## Crystals that contain iron: net spin moment per atom, mean nearest-neighbour distance and degree of spin polarisation near the Fermi level

The table lists net spin moment per atom, mean nearest-neighbour distance and degree of spin polarisation near the Fermi level for 8 crystals that contain iron. All values were calculated with PBE in VASP.

```
crystal   structure  net moment per atom (μB)  mean nearest-neighbour distance (Å)  degree of spin polarisation (%)
Fe7Ni        P4/mmm                       2.2                                2.465                               17
Fe3CoNi2     P4/mmm                       1.8                                2.517                               57
Fe3Pd2       I4/mmm                       1.8                                2.527                               53
FeSb2          Pnnm                       0.3                                2.575                               66
GaFe6Pt      P4/mmm                       1.8                                2.575                               43
Fe3Sn         Fm-3m                       1.6                                2.606                               45
FePd9         P-6m2                       0.6                                2.724                               30
Y2Al3Fe        R-3m                       0.3                                2.851                               25
```

A larger net spin moment per atom mostly goes with a smaller mean nearest-neighbour distance in this table. Fe3Sn goes against this: its net spin moment per atom is larger than that of FeSb2 (1.6 μB against 0.3 μB), yet its mean nearest-neighbour distance is larger (2.606 Å against 2.575 Å).